For 10 crystals of space group P6_3/mmc, we collect here the formation energy and mean nearest-neighbour distance as obtained from PBEsol calculations carried out in VASP.

| crystal | formation energy (eV/atom) | mean nearest-neighbour distance (Å) |
|---|---|---|
| Sc2GaN3 | -1.36 | 2.08 |
| Ti2TaC2 | -0.70 | 2.10 |
| Mg2CdPt | -0.44 | 2.69 |
| LiMgSn | -0.27 | 2.92 |
| MnGaNi | -0.26 | 2.41 |
| MgAg2 | -0.10 | 2.82 |
| SrLiAl | -0.05 | 3.04 |
| IrRuGe | 0.01 | 2.53 |
| CoSiGe | 0.10 | 2.37 |
| MgAgN | 0.19 | 2.29 |

The formation energy does not follow the mean nearest-neighbour distance in any recognizable way across these crystals. Of all entries, MgAgN shows the highest formation energy and Sc2GaN3 the lowest.